Band gap, formation energy and effective hole mass of crystals of space group P4/mmm

VASP 6.6.1 was used with PBE to calculate band gap, formation energy and effective hole mass. The calculations cover 8 crystals of space group P4/mmm. The table below gives the results. The column for mean atomic mass does not come from the calculations. It is derived from the formula of each crystal.

| crystal | band gap (eV) | formation energy (eV/atom) | hole mass (mₑ) | mean atomic mass (u) |
|---|---|---|---|---|
| KLiBr2 | 3.0 | -1.507 | 2.46 | 51.46 |
| NaMg2Ta3O10 | 1.5 | -2.501 | 1.76 | 48.40 |
| Li6IClO2 | 4.3 | -1.688 | 1.10 | 23.60 |
| LiInBr2 | 1.2 | -0.993 | 0.78 | 70.39 |
| TiSiPb2O6 | 1.5 | -2.073 | 0.43 | 58.63 |
| Cs2SrPbCl6 | 2.8 | -1.939 | 0.33 | 77.33 |
| In2BrCl | 1.1 | -0.748 | 0.27 | 86.25 |
| Tl2SnPbI6 | 0.8 | -0.613 | 0.08 | 149.61 |

The band gap is largest for Li6IClO2 (4.3 eV) and smallest for Tl2SnPbI6 (0.8 eV). The data show an inverse tendency. A higher mean atomic mass generally comes with a smaller band gap. Cs2SrPbCl6 and NaMg2Ta3O10 are an example of an exception. Although the mean atomic mass of Cs2SrPbCl6 is higher, at 77.33 u against 48.40 u, its band gap is larger, at 2.8 eV against 1.5 eV. The mean band gap is 2.8 eV for the 3 crystals that contain lithium and 1.5 eV for all others. Band gaps calculated with PBE are usually smaller than measured ones. Not all of these crystals are known to be makeable. Some exist only on paper, and calculations of this kind do not settle the question.